This table collects mBJ results for the band gaps of 8 crystals of space group P2/m. I performed the calculations with VASP 6.6.1. All structures were relaxed with PBEsol prior to the calculations reported here. Unlike the other columns, the mean atomic mass requires no calculation and is derived from the formula alone.

| crystal | mean atomic mass (u) | band gap (eV) |
|---|---|---|
| Cu7AgO4 | 51 | 0.9 |
| Mg4GaCuO6 | 27 | 0.9 |
| AgAu7O4 | 129 | 1.0 |
| Mg4ZnSnO6 | 31 | 1.3 |
| ScAlCu2O4 | 33 | 2.3 |
| YAl2InN4 | 39 | 2.5 |
| ScAlGaInN4 | 39 | 2.9 |
| HfGeSn2O8 | 51 | 3.3 |

The 3 crystals that contain aluminium have a mean band gap of 2.6 eV, against 1.5 eV for the rest. Within this table, the mean atomic mass and the band gap appear to be unrelated.